### Computed band gap, electron affinity and ionisation energy for films with (100) faces

The table below lists the band gap, electron affinity and ionisation energy of 10 films with (100) faces, calculated with HSE06 in VASP. The structures themselves were relaxed with PBE, not with the method used for the values.

| crystal | crystal structure | film | band gap (eV) | electron affinity (eV) | ionisation energy (eV) |
|---|---|---|---|---|---|
| Si3Se2O4(100) | – | 8 Å, Se at the surface | 4.61 | 1.92 | 6.53 |
| Zr2Ti2SO7(100) | – | 8 Å, S at the surface | 4.19 | 3.99 | 8.18 |
| TaNbO5(100) | Pmn2_1 | 9.6 Å | 3.51 | 3.78 | 7.29 |
| Cu3I2Br(100) | Imm2 | 4.2 Å | 3.22 | 2.46 | 5.68 |
| YTaO4(100) | I-4m2 | 6.0 Å | 3.05 | 3.57 | 6.62 |
| ScSnSe2I(100) | I-4m2 | 9.0 Å | 2.08 | 4.08 | 6.16 |
| BiSbSe3(100) | Pnma | 5.8 Å | 1.48 | 4.33 | 5.81 |
| AlGaInAs3(100) | Imm2 | 6.2 Å | 0.86 | 4.55 | 5.41 |
| SiGe2Sn(100) | C2/m | 20.5 Å, H-capped | 0.68 | 3.96 | 4.64 |
| Pb3SeS2(100) | C2/m | 6.4 Å | 0.55 | 4.17 | 4.72 |

Zr2Ti2SO7(100) has the highest ionisation energy, 8.18 eV, and SiGe2Sn(100) the lowest, 4.64 eV. As a rule, the higher the ionisation energy, the larger the band gap, though not without exceptions.

Not every pair follows this. For TaNbO5(100) and Si3Se2O4(100) the ionisation energy is 7.29 eV and 6.53 eV, and the band gap is 3.51 eV and 4.61 eV, so TaNbO5(100) has the higher ionisation energy but the smaller band gap. ScSnSe2I(100) is another exception: its ionisation energy is higher than that of Cu3I2Br(100) (6.16 eV against 5.68 eV), yet its band gap is smaller (2.08 eV against 3.22 eV). The 4 crystals that contain oxygen have a mean ionisation energy of 7.16 eV, the others one of 5.40 eV.